# Elastic constant C13, elastic constant C44 and transverse speed of sound of crystals that contain arsenic

Calculations with PBEsol in the unnamed code gave the elastic constant C13, elastic constant C44 and transverse speed of sound of the 6 crystals that contain arsenic listed here.

| crystal | structure | C13 (GPa) | C44 (GPa) | transverse speed of sound (km/s) |
|---|---|---|---|---|
| Ca4As2O | I4/mmm | 30 | 39 | 3.54 |
| Al7As6P | R3 | 39 | 36 | 3.38 |
| BeCdSi2As4 | I-4 | 55 | 55 | 3.01 |
| AlInAsP | P3m1 | 37 | 27 | 2.80 |
| Ga2InAsN2 | P3m1 | 69 | 44 | 2.73 |
| ZrPd7As2 | I4/mmm | 156 | 69 | 2.12 |

Crystals with a higher elastic constant C13 tended to have a lower transverse speed of sound. The tendency did not hold for Al7As6P and AlInAsP. With a higher elastic constant C13 (39 GPa against 37 GPa), Al7As6P nevertheless had the higher transverse speed of sound of the two (3.38 km/s against 2.80 km/s). No crystal in the table exceeded ZrPd7As2 in elastic constant C13, which came to 156 GPa, and none fell below Ca4As2O, at 30 GPa.